## Ionisation energy, mean nearest-neighbour distance and surface energy of films that contain oxygen: calculated values

Calculations with PBEsol in the unnamed plane-wave code provided the ionisation energy, mean nearest-neighbour distance and surface energy of the 18 films that contain oxygen collected in the following table.

| crystal | crystal structure | film | ionisation energy (eV) | mean nearest-neighbour distance (Å) | surface energy (J/m²) |
|---|---|---|---|---|---|
| GeO2(101) | P4_12_12 | 4.1 Å | 8.35 | 1.772 | 0.3 |
| PbO2(010) | Pbcn | 11.9 Å | 7.32 | 2.125 | 1.0 |
| LaTaO4(010) | P2/c | 11.3 Å | 6.83 | 1.980 | 0.6 |
| BiVO4(101) | I4_1/a | 4.7 Å | 6.64 | 1.777 | 0.3 |
| Ga2O3(100) | Pbcn | 11.0 Å | 6.61 | 1.912 | 1.2 |
| SrBiSbO6(11-20) | P312 | 5.4 Å | 6.59 | 2.001 | 1.0 |
| SiGeN2O(001) | P2_1 | 14.4 Å | 6.53 | 1.699 | 1.6 |
| NaNbO3(11-20) | R3c | 11.0 Å | 6.49 | 1.969 | 0.9 |
| ZrO2(100) | P4_2/nmc | 3.6 Å | 6.16 | 1.981 | 0.9 |
| PbSO3(010) | P2_1/m | 8.0 Å | 5.99 | 1.736 | 0.4 |
| LaScO3(100) | Pnma | 8.6 Å | 5.72 | 2.106 | 1.2 |
| LaBiO4(001) | C2/c | 6.2 Å | 5.52 | 2.139 | 1.0 |
| ZnCd2HgO4(11-20) | P3m1 | 3.5 Å | 5.50 | 2.013 | 0.4 |
| Y2O3(100) | C2/m | 18.2 Å | 5.23 | 2.213 | 1.2 |
| CaO2(010) | C2/c | 3.5 Å | 5.22 | 1.726 | 1.0 |
| CuScO2(11-20) | R-3m | 8.0 Å | 4.18 | 1.866 | 1.1 |
| Li2O(311) | antifluorite | 9.7 Å | 4.18 | 1.854 | 1.6 |
| Ba3ZnN2O(110) | P4/mmm | 5.7 Å | 2.14 | 2.218 | 0.3 |

The values given here reveal no systematic dependence of the ionisation energy on the surface energy.